# Mean nearest-neighbour distance and elastic constant C13 of crystals that contain indium

Below are the mean nearest-neighbour distance and elastic constant C13 of 14 crystals that contain indium. None of these values is measured: each was calculated with SevenNet-0, using SevenNet.

```
crystal             mean nearest-neighbour distance (Å)  C13 (GPa)
Li6In5Sn (P3m1)                                    2.98         27
GaIn6Sb7 (R3m)                                     2.83         27
GaIn6As7 (R3m)                                     2.64         28
InCoNi (P3m1)                                      2.56        111
In3Cu5 (P-6m2)                                     2.56         68
Al3In5P8 (R3m)                                     2.47         41
AlGaIn3P5 (R3m)                                    2.46         41
In2O3 (R-3)                                        2.15         66
Mn6InSnC2 (P4/mmm)                                 2.12        130
Y2AlInO6 (R3)                                      2.04         75
AlInCdO4 (R3m)                                     2.02        120
ZnIn6SiN8 (P3m1)                                   2.00         82
Sc2AlInO6 (R3)                                     2.00        111
Al2InB3N6 (P3m1)                                   1.67        103
```

There is a general tendency for the mean nearest-neighbour distance to fall as the elastic constant C13 rises: a higher elastic constant C13 mostly goes with a smaller mean nearest-neighbour distance. Mn6InSnC2 and Al2InB3N6 go against this tendency. The elastic constant C13 is higher for Mn6InSnC2 (130 GPa) than for Al2InB3N6 (103 GPa), whereas the mean nearest-neighbour distance of Mn6InSnC2, 2.12 Å, is larger than that of Al2InB3N6, 1.67 Å. Averaged over the 3 crystals that contain gallium, the elastic constant C13 is 32 GPa. The remaining crystals average 85 GPa.